The maximum atomic spin moment, maximum gap near the Fermi level and maximum shift of a host atom given here for 7 point defects in crystals that contain aluminium were calculated, with PBE as the method and Quantum ESPRESSO as the code.

| crystal | crystal structure | defect | max. spin moment of an atom (μB) | max. gap near the Fermi level (eV) | max. shift of a host atom (Å) |
|---|---|---|---|---|---|
| AlF3 | ReO3 type | F interstitial, cell of 33 atoms | 0.80 | 6.89 | 0.03 |
| YAl2InN4 | P3m1 | In vacancy, cell of 31 atoms | 0.50 | 0.32 | 0.17 |
| Ga3AlN4 | P-43m | Ga vacancy, cell of 31 atoms | 0.45 | 1.37 | 0.19 |
| InAlN2 | R3m | Al vacancy, cell of 27 atoms | 0.45 | 0.54 | 0.45 |
| NaAlO2 | R-3m | Al vacancy, +1.2% biaxial strain in the (0001) plane, cell of 27 atoms | 0.36 | 4.25 | 0.20 |
| Al5BP6 | Cm | H interstitial, cell of 37 atoms | 0.22 | 0.39 | 0.67 |
| Al2AsP | R3m | P interstitial, +1.2% biaxial strain in the (0001) plane, cell of 29 atoms | 0.13 | 0.66 | 1.08 |

At the top of the range in maximum shift of a host atom sits the P interstitial in Al2AsP with 1.08 Å, and at the bottom the F interstitial in AlF3 with 0.03 Å. As a rule, the maximum shift of a host atom tends to be smaller where the maximum atomic spin moment is larger. An example that does not fit is the Al vacancy in InAlN2, whose maximum atomic spin moment (0.45 μB) is larger than that of the Al vacancy in NaAlO2 (0.36 μB), although its maximum shift of a host atom (0.45 Å) is larger than that of the Al vacancy in NaAlO2 (0.20 Å).